Computed volume per atom and density of crystals of space group P2_1/c that contain oxygen

For 10 crystals of space group P2_1/c that contain oxygen we computed the volume per atom and density at the PET-OMAD-S level in UPET 0.3.1. The results are given in the following table. Unlike the other columns, the mean atomic mass is simply worked out from the formula.

| crystal | volume per atom (Å³) | mean atomic mass (u) | density (g/cm³) |
|---|---|---|---|
| LiBO2 | 9.294 | 12 | 2.2 |
| TiO2 | 9.533 | 27 | 4.6 |
| NbWO4 | 10.317 | 57 | 9.1 |
| TaNO | 10.577 | 70 | 11.0 |
| NaCO2 | 11.919 | 17 | 2.3 |
| LiNbO3 | 11.982 | 30 | 4.1 |
| HfSnO4 | 12.297 | 60 | 8.1 |
| WMoO6 | 13.299 | 47 | 5.9 |
| WO3 | 13.680 | 58 | 7.0 |
| BaPO3 | 17.555 | 43 | 4.1 |

There is a tendency for a higher mean atomic mass to come with a higher density, with some exceptions. The trend does not hold for BaPO3 and TiO2. The mean atomic mass is 43 u for BaPO3 and 27 u for TiO2, while the density is 4.1 g/cm³ for BaPO3, which is lower than the 4.6 g/cm³ of TiO2. BaPO3 has the heavier atoms but still the lower density, since they are spread over 17.555 Å³ per atom, compared with 9.533 Å³ in TiO2. The highest density in the table belongs to TaNO (11.0 g/cm³), and the lowest to LiBO2 (2.2 g/cm³).